For 11 crystals that contain aluminium, the Poisson's ratio, volume per atom, shear modulus and bulk modulus were calculated with MACE-MPA-0 using MACE, and the results are collected below.

```
crystal              Poisson's ratio  volume per atom (Å³)  shear modulus (GPa)  bulk modulus (GPa)
AlGaInSb2As (Cm)               0.290                29.675                 24.5               50.04
La3AlN (Pm-3m)                 0.272                25.898                 34.6               64.36
Al2In3As3P2 (R3m)              0.322                25.786                 26.7               65.95
Al4Ga2SbAs4P (C222)            0.293                23.870                 34.9               72.70
Al3Ag (P4/mmm)                 0.389                16.677                 21.1               88.14
Al6CoNi (P-6m2)                0.373                14.006                 35.3              127.66
AlB4AsP4 (Imm2)                0.269                13.504                 62.2              113.73
ScAl2InN4 (Pm)                 0.298                12.744                 68.6              147.39
NbAl2SbO8 (Cm)                 0.307                12.228                 72.8              164.81
MgAl4CuO8 (F-43m)              0.294                 9.757                 86.1              180.08
Al2SiO5 (Cmcm)                 0.273                 9.483                118.6              221.73
```

Of all entries, Al2SiO5 has the highest bulk modulus, at 221.73 GPa, and AlGaInSb2As the lowest bulk modulus, at 50.04 GPa. In most cases, the higher the bulk modulus, the smaller the volume per atom. Exceptions exist. One is Al6CoNi, whose bulk modulus of 127.66 GPa is higher than the 113.73 GPa of AlB4AsP4, while its volume per atom of 14.006 Å³ is larger than the 13.504 Å³ of AlB4AsP4.